**Computed formation energy, density of states near the Fermi level and mean nearest-neighbour distance for a set of crystals of space group I4_1/amd**

For 20 crystals of space group I4_1/amd I computed the formation energy, density of states near the Fermi level and mean nearest-neighbour distance with PBE in VASP. The table gives the results. The mean atomic mass requires no calculation beyond the formula itself.

```
crystal   formation energy (eV/atom)  DOS within 0.2 eV of the Fermi level (states/eV per atom)  mean nearest-neighbour distance (Å)  mean atomic mass (u)
In2CdGe2                      0.2091                                                      0.449                                 2.90                 97.46
AlAg                         -0.0208                                                      0.353                                 2.86                 67.43
CuPt                         -0.0975                                                      0.802                                 2.70                129.31
Tl2Ru                         0.5351                                                      0.667                                 2.69                169.94
LaSi2                        -0.6688                                                      0.501                                 2.62                 65.03
FeCu                          0.1685                                                      0.842                                 2.54                 59.70
BaO2                         -1.0136                                                      1.822                                 2.40                 56.44
ZrC2                          1.5553                                                      0.606                                 2.21                 38.42
MnZnO2                       -1.2723                                                      0.078                                 2.18                 38.08
TiNbN2                       -1.3787                                                      0.477                                 2.14                 42.20
PdF2                         -1.0205                                                      0.707                                 2.11                 48.14
MoB                          -0.5132                                                      0.342                                 2.10                 53.38
Ti2N                         -1.3169                                                      0.442                                 2.05                 36.58
NbO2                         -2.5495                                                      0.261                                 2.02                 41.63
PdN2                          1.8466                                                      0.873                                 2.01                 44.81
ZrH2                         -0.1958                                                      0.483                                 1.98                 31.08
FeB                          -0.3814                                                      0.676                                 1.97                 33.33
NbSiN2                       -0.2530                                                      0.439                                 1.97                 37.25
CrB                          -0.5326                                                      0.547                                 1.97                 31.40
VO2                          -2.3398                                                      0.671                                 1.92                 27.65
```

Broadly, the mean atomic mass rises with the mean nearest-neighbour distance across the table, though not in every case. ZrC2 and MoB go against this. ZrC2 has the larger mean nearest-neighbour distance of the two (2.21 Å against 2.10 Å), but its mean atomic mass of 38.42 u is lower than the 53.38 u of MoB. In2CdGe2 has the largest mean nearest-neighbour distance in the table (2.90 Å), and VO2 has the smallest mean nearest-neighbour distance (1.92 Å).